# Table of maximum atomic spin moment and density of states near the Fermi level for films with (110) faces

For 12 films with (110) faces, the maximum atomic spin moment and density of states near the Fermi level were calculated with HSE06, using the unnamed plane-wave code, and the results are collected in the table. Lattice and atomic positions were taken from an earlier relaxation carried out with PBEsol.

| crystal | crystal structure | film | max. spin moment of an atom (μB) | DOS within 0.2 eV of the Fermi level (states/eV per atom) |
|---|---|---|---|---|
| Mn2GaCo(110) | F-43m | 8.0 Å | 3.958 | 0.129 |
| Mn5Al3Co10Si2(110) | – | 10 Å, Si at the surface | 3.935 | 0.357 |
| MnAlCo2(110) | Heusler | 9.9 Å | 3.888 | 0.225 |
| Mn5Zn2Al3Co10(110) | – | 10 Å, Zn at the surface | 3.838 | 0.370 |
| Mn5Al3Co10Sn2(110) | – | 10 Å, Sn at the surface | 3.743 | 0.267 |
| Ti8Mn4C3O3(110) | – | 7 Å, Mn at the surface | 3.702 | 0.197 |
| CrFeCoGe(110) | F-43m | 4.0 Å | 3.503 | 0.308 |
| Ti8Cr4C3O3(110) | – | 7 Å, Cr at the surface | 2.854 | 0.246 |
| Ta10CoRuMo8(110) | – | 9 Å, Ru at the surface | 1.840 | 0.507 |
| Ti8V4C3O3(110) | – | 7 Å, V at the surface | 1.801 | 0.269 |
| Al2GaCo3(110) | P4/mmm | 4.0 Å | 1.708 | 0.236 |
| V4SeO7(110) | – | 13 Å, Se at the surface | 1.176 | 0.074 |

In these data the density of states near the Fermi level does not follow the maximum atomic spin moment in any evident way. For the 6 crystals that contain manganese, the maximum atomic spin moment averages 3.844 μB. The others average 2.147 μB.